The table summarizes SevenNet-l3i5 results from SevenNet 0.13.0 for the substitution energy, distance to the site's neighbours and change in volume per atom of 9 silver-doped crystals.

| crystal | crystal structure | defect | substitution energy (eV) | mean distance to neighbours (Å) | change in volume (%) |
|---|---|---|---|---|---|
| Ca2Sn | Pnma | Ag-doped, cell of 24 atoms | 0.7 | 3.1292 | -2.276 |
| GaCuTe2 | R-3m | Ag-doped, cell of 28 atoms | -0.1 | 2.9170 | 1.606 |
| Pd | fcc | Ag-doped, cell of 27 atoms | -0.2 | 2.8224 | 0.606 |
| Al2Ir | P4/mmm | Ag-doped, cell of 24 atoms | 2.4 | 2.6581 | 0.799 |
| Ni3PtSi4 | Pm | Ag-doped, cell of 32 atoms | 2.4 | 2.6448 | 2.551 |
| CoSi | CsCl type | Ag-doped, cell of 32 atoms | 3.6 | 2.6020 | 4.051 |
| MoN | P6_3mc | Ag-doped, cell of 32 atoms | 3.2 | 2.3074 | 0.981 |
| SiO2 | P4_2/mnm | Ag-doped, cell of 24 atoms | 10.7 | 2.0249 | 6.895 |
| Si3N4 | P6_3/m | Ag-doped, cell of 42 atoms | 8.8 | 2.0242 | 2.599 |

Broadly, crystals with a higher substitution energy tend to have a smaller distance to the site's neighbours. Not every crystal follows this pattern. Compare Ag-doped Ca2Sn and Ag-doped Pd, whose substitution energy values are 0.7 eV and -0.2 eV, respectively. Although the substitution energy of Ag-doped Ca2Sn is higher, its distance to the site's neighbours (3.1292 Å) is larger than that of Ag-doped Pd (2.8224 Å).

Taken as a group, the 4 crystals that contain silicon show a mean substitution energy of 6.4 eV. For the remaining crystals the mean is 1.2 eV. Among these crystals, Ag-doped SiO2 has the highest substitution energy at 10.7 eV, while Ag-doped Pd has the lowest at -0.2 eV.

Here the defects carry no charge, and their energies assume that atoms are exchanged with the pure elements.